Calculated ionisation energy, electron affinity, surface energy and minimum direct gap of films that contain sulfur

The table lists the ionisation energy, electron affinity, surface energy and minimum direct gap of 17 films that contain sulfur, calculated with PBEsol in the unnamed plane-wave code.

| crystal | crystal structure | film | ionisation energy (eV) | electron affinity (eV) | surface energy (J/m²) | minimum direct gap (eV) |
|---|---|---|---|---|---|---|
| LaSO(110) | Cmce | 5.4 Å | 3.99 | 1.919 | 0.96 | 2.104 |
| KAuS(100) | Cmcm | 15.7 Å | 4.39 | 2.478 | 0.21 | 1.916 |
| PbSO3(010) | P2_1/m | 10.6 Å | 6.12 | 3.054 | 0.36 | 3.065 |
| Mg2ZnSe2S(100) | Cmc2_1 | 6.2 Å | 5.84 | 3.247 | 0.54 | 2.596 |
| Bi2SO2(001) | Pnnm | 7.6 Å | 4.97 | 3.338 | 0.56 | 1.762 |
| Zn4TeSe2S(11-20) | P3m1 | 10.0 Å | 5.37 | 3.693 | 0.28 | 1.677 |
| Pb2SeS(110) | P4mm | 9.2 Å | 4.46 | 3.741 | 0.30 | 0.724 |
| Zn4Se3S(11-20) | R3m | 9.8 Å | 5.73 | 3.816 | 0.42 | 1.917 |
| Cd2SeS(110) | I-42d | 4.2 Å | 5.84 | 3.846 | 0.32 | 1.993 |
| Zn2Cd2HgS5(11-20) | R3m | 6.0 Å | 6.02 | 4.133 | 0.39 | 1.889 |
| Cd4TeS3(11-20) | R-3m | 3.9 Å | 5.24 | 4.169 | 0.40 | 1.070 |
| Zn5Se2S3(100) | C2 | 8.6 Å | 5.71 | 4.212 | 0.89 | 1.510 |
| ZnCdSeS(11-20) | R3m | 12.0 Å | 5.67 | 4.234 | 0.27 | 1.433 |
| In3BiS6(010) | P2_1/m | 3.9 Å | 6.14 | 4.337 | 0.30 | 1.837 |
| CaZrS3(010) | Pnma | 5.5 Å | 6.09 | 4.389 | 0.96 | 1.722 |
| SrSnS3(010) | Pnma | 5.8 Å | 6.14 | 4.556 | 0.55 | 1.585 |
| In2S3(10-10) | R-3c | 5.7 Å | 6.47 | 4.573 | 0.38 | 1.895 |

Mg2ZnSe2S(100) and SrSnS3(010) have nearly the same surface energy (0.54 J/m² and 0.55 J/m²), but clearly different values of minimum direct gap: 2.596 eV and 1.585 eV. Comparing the surface energy with the minimum direct gap, no clear pattern appears in these data.